# Crystals of space group P-6m2: minimum direct gaps

This table holds the minimum direct gaps of 6 crystals of space group P-6m2. The numbers come from HSEsol calculations run in the unnamed code. We did not relax the structures with the same method. The relaxation was done before, with PBE+D3(BJ). The mean atomic mass is not a calculated result. It follows from the formula.

| crystal | minimum direct gap (eV) | mean atomic mass (u) |
|---|---|---|
| AlBPN | 0.759 | 21 |
| CrMoS4 | 1.092 | 46 |
| Mo2Se3S | 1.305 | 77 |
| W2Se3S | 1.460 | 106 |
| Ga2SeS | 1.898 | 63 |
| AlB5N6 | 3.933 | 14 |

Plot minimum direct gap against mean atomic mass for these crystals. The points show no clear pattern. The minimum direct gap spans from 0.759 eV for AlBPN to 3.933 eV for AlB5N6.